**Crystals of three elements: minimum direct gap and effective electron mass**

I calculated the minimum direct gap and effective electron mass of 14 crystals of three elements with GLLB-SC, using GPAW, and put the results in the table below. Before these calculations, the geometries had already been relaxed with PBE+D3(BJ). The average atomic mass is fixed by the formula, so it doesn't depend on the calculations.

| crystal | structure | minimum direct gap (eV) | electron mass (mₑ) | mean atomic mass (u) |
|---|---|---|---|---|
| MgZnCl4 | C2/m | 7.10 | 0.59 | 38.6 |
| MgCdCl4 | P2/c | 6.58 | 0.59 | 46.4 |
| InCuBr4 | C2/m | 2.12 | 0.42 | 83.0 |
| CdHgI4 | C2/m | 2.02 | 0.46 | 136.8 |
| PtSn2S6 | P-3m1 | 2.00 | 0.43 | 69.4 |
| AlB3N4 | Pmm2 | 5.18 | 0.84 | 14.4 |
| MgCdCl4 | P2/m | 6.31 | 0.50 | 46.4 |
| MgHgS10 | C2/m | 0.76 | 0.58 | 45.5 |
| YBiI6 | R3 | 4.56 | 1.88 | 132.4 |
| CaMgCl4 | P2/m | 8.78 | 0.53 | 34.4 |
| ZnCdBr4 | C2/m | 4.92 | 0.31 | 82.9 |
| TaVSe5 | Pm | 0.77 | 1.66 | 89.5 |
| CdHgCl4 | C2/m | 4.37 | 0.52 | 75.8 |
| Sn3Se4S2 | R3 | 1.56 | 0.32 | 81.8 |

I can't see any clear relation between the effective electron mass and the mean atomic mass in this table. Of all the entries, YBiI6 comes out with the largest effective electron mass (1.88 mₑ), while the smallest effective electron mass belongs to ZnCdBr4 (0.31 mₑ).